The table covers 7 crystals that contain nickel. Their mean nearest-neighbour distance and effective electron mass were not measured but calculated, using PBEsol as implemented in the unnamed plane-wave code.

| crystal | mean nearest-neighbour distance (Å) | electron mass (mₑ) |
|---|---|---|
| LaNiBi (half-Heusler) | 2.87 | 0.46 |
| ZrHf5Ni3Pt3Ge6 (Pmm2) | 2.57 | 0.58 |
| HfNiGe (half-Heusler) | 2.51 | 0.62 |
| ZrNiGe (half-Heusler) | 2.52 | 0.66 |
| YNiSb (half-Heusler) | 2.72 | 0.76 |
| SrNiO3 (P6_3mc) | 2.01 | 1.53 |
| NiF2 (rutile) | 1.98 | 2.13 |

The effective electron mass ranged from 0.46 mₑ for LaNiBi to 2.13 mₑ for NiF2. In most pairs of crystals, the one with the larger effective electron mass had the smaller mean nearest-neighbour distance. YNiSb and HfNiGe did not fit this. The effective electron mass of YNiSb was larger (0.76 mₑ against 0.62 mₑ), but its mean nearest-neighbour distance, 2.72 Å, was larger than the 2.51 Å of HfNiGe.